Here are 10 crystals that contain nickel. Their density and mean nearest-neighbour distance were calculated with r2SCAN in the unnamed code. The mean atomic mass needs no calculation, just the formula.

| crystal | structure | density (g/cm³) | mean atomic mass (u) | mean nearest-neighbour distance (Å) |
|---|---|---|---|---|
| Ni4PtRuSi6 | I-42m | 7.21 | 58 | 2.3224 |
| In2NiCuAgPd3 | Pm | 10.47 | 97 | 2.6991 |
| Mn3AlNi4 | Im-3m | 7.20 | 53 | 2.5185 |
| HfNi3 | R-3m | 11.70 | 89 | 2.5120 |
| YNiBC | P4/nmm | 5.88 | 43 | 1.8797 |
| CoNiIrRuSi8 | Pmm2 | 6.35 | 53 | 2.3361 |
| TaNiGe | P6_3mc | 12.04 | 104 | 2.4674 |
| Ni2CuPdSn4 | P2/m | 8.71 | 95 | 2.5955 |
| NiCu2O4 | I4_1/a | 6.22 | 36 | 1.8520 |
| BaSrNi2S6 | P-3m1 | 4.22 | 53 | 2.4670 |

The largest mean nearest-neighbour distance belongs to In2NiCuAgPd3 (2.6991 Å) and the smallest to NiCu2O4 (1.8520 Å). Crystals with a larger mean nearest-neighbour distance mostly have a higher mean atomic mass too.

Compare Mn3AlNi4 and Ni4PtRuSi6: the mean nearest-neighbour distance of Mn3AlNi4 is larger (2.5185 Å against 2.3224 Å), while its mean atomic mass is lower (53 u against 58 u). With almost equal mean nearest-neighbour distance (2.5185 Å and 2.5120 Å), Mn3AlNi4 and HfNi3 still differ clearly in mean atomic mass (53 u and 89 u).